**Computed density of states near the Fermi level and work function of selected films that contain tantalum**

Listed here are 6 films that contain tantalum together with their density of states near the Fermi level and work function, each obtained from a PBE calculation in GPAW with local orbitals. Before these calculations, the structures were relaxed with PBEsol.

```
crystal      crystal structure                    film  DOS within 0.2 eV of the Fermi level (states/eV per atom)  work function (eV)
TiTaW2(010)                  –  9 Å, Ti at the surface                                                        1.3                 4.6
Ta2Nb7(111)                  –  8 Å, Ta at the surface                                                        1.2                 3.8
TaW(010)                     –  9 Å, Ta at the surface                                                        0.8                 4.8
TaNbW2(010)                  –  9 Å, Nb at the surface                                                        0.8                 4.6
TaW2Mo(010)                  –  9 Å, Mo at the surface                                                        0.7                 4.6
TaN(10-10)           NiAs type                  12.5 Å                                                        0.3                 4.4
```

Of all entries, Ta2Nb7(111) has the smallest work function at 3.8 eV, and TaW(010) the largest at 4.8 eV. The work function does not follow the density of states near the Fermi level in any clear way here.